The maximum zone-centre phonon frequency without LO shift, mean nearest-neighbour distance, transverse speed of sound and Young's modulus of crystals of space group C2 that contain phosphorus

We look at the maximum zone-centre phonon frequency without LO shift, mean nearest-neighbour distance, transverse speed of sound and Young's modulus of 14 crystals of space group C2 that contain phosphorus. The numbers are calculated, not measured. The method is PET-MAD-S 1.6, and the program is UPET.

| crystal | max. phonon at Γ, no LO shift (cm⁻¹) | mean nearest-neighbour distance (Å) | transverse speed of sound (km/s) | Young's modulus (GPa) |
|---|---|---|---|---|
| Cd2Pb2Sb3P | 271.80 | 2.686 | 1.580 | 42 |
| Cd2Sn2Sb3P | 300.98 | 2.665 | 1.914 | 53 |
| In2AsP | 309.29 | 2.582 | 2.280 | 70 |
| In5As2P3 | 322.41 | 2.574 | 2.329 | 72 |
| Cd2Sn2AsP3 | 325.98 | 2.551 | 2.274 | 68 |
| Cd2Si2Sb3P | 430.55 | 2.473 | 2.276 | 68 |
| Cd2Ge2AsP3 | 365.30 | 2.407 | 2.623 | 86 |
| Al2AsP | 435.92 | 2.401 | 3.768 | 109 |
| Al5As2P3 | 423.24 | 2.391 | 3.897 | 111 |
| Cd2Si2AsP3 | 467.03 | 2.345 | 2.985 | 97 |
| Si3Ge3P8 | 487.23 | 2.283 | 3.309 | 93 |
| Sc2In2P3F3 | 443.38 | 2.268 | 2.247 | 51 |
| Ga4P3F3 | 453.55 | 2.056 | 2.606 | 73 |
| B5As2P3 | 772.24 | 1.985 | 5.979 | 326 |

Of all crystals in the table, B5As2P3 has the highest transverse speed of sound, at 5.979 km/s. The lowest transverse speed of sound belongs to Cd2Pb2Sb3P, at 1.580 km/s. The transverse speed of sound and the Young's modulus tend to go together. A higher transverse speed of sound mostly comes with a higher Young's modulus. Si3Ge3P8 and Cd2Si2AsP3 do not fit the tendency. Si3Ge3P8 has a higher transverse speed of sound (3.309 km/s, against 2.985 km/s for Cd2Si2AsP3). Its Young's modulus is lower all the same (93 GPa, against 97 GPa). In Cd2Si2AsP3 2.985 km/s, Cd2Ge2AsP3 2.623 km/s, Cd2Sn2AsP3 2.274 km/s, one element moves down its group. At each step the transverse speed of sound decreases. The mean transverse speed of sound is 1.923 km/s for the 3 crystals that contain antimony. It is 3.118 km/s for the others.